**Density and mean nearest-neighbour distance of crystals that contain arsenic**

The table below lists the density and mean nearest-neighbour distance of 8 crystals that contain arsenic, calculated with PBEsol in GPAW. We did not compute the mean atomic mass. It was obtained from the chemical formula.

| crystal | density (g/cm³) | mean nearest-neighbour distance (Å) | mean atomic mass (u) |
|---|---|---|---|
| BaHgAsF (P4/nmm) | 7.878 | 2.725 | 108.0 |
| Al5Sb4As (Cm) | 4.157 | 2.599 | 69.7 |
| AlIn3Sb3As (R3m) | 5.394 | 2.633 | 101.5 |
| Cr4MoAs4C (P3m1) | 7.953 | 2.334 | 61.6 |
| ScTaSnAs (Pmmn) | 8.550 | 2.627 | 104.9 |
| Ba3SbAs (Pm-3m) | 4.433 | 3.308 | 121.7 |
| AlIn5As6 (Cm) | 5.360 | 2.557 | 87.6 |
| GaIn2SbAs2 (P3m1) | 5.575 | 2.585 | 95.2 |

The mean nearest-neighbour distance ranged from 2.334 Å for Cr4MoAs4C to 3.308 Å for Ba3SbAs. There was a general trend in the table for the mean nearest-neighbour distance to be larger when the mean atomic mass was higher. The trend did not hold for ScTaSnAs and AlIn3Sb3As: ScTaSnAs had the higher mean atomic mass (104.9 u, against 101.5 u for AlIn3Sb3As), but its mean nearest-neighbour distance, 2.627 Å, was smaller than that of AlIn3Sb3As, 2.633 Å.